All values below are calculated results, not measurements: basal-plane Drude plasma energy and density of 8 crystals that contain tin, obtained with PBEsol using the unnamed plane-wave code.

| crystal | structure | basal-plane Drude plasma energy (eV) | density (g/cm³) |
|---|---|---|---|
| Au2PdSn | P-6m2 | 6.49 | 12.69 |
| GaAuPdSn | P3m1 | 7.58 | 10.63 |
| CuSn3 | P4/mmm | 9.47 | 7.86 |
| HfTiSnN3 | I4mm | 7.33 | 9.25 |
| Cu2AgSn | P-6m2 | 8.27 | 8.47 |
| Ag3Sn | P-3m1 | 8.52 | 9.77 |
| CuAuPd2Sn2 | P-3m1 | 6.84 | 11.72 |
| BaSn5 | P6/mmm | 5.13 | 6.55 |

There is no discernible trend of basal-plane Drude plasma energy with density among these entries. The density of Au2PdSn is the highest in the set (12.69 g/cm³), and that of BaSn5 is the lowest (6.55 g/cm³).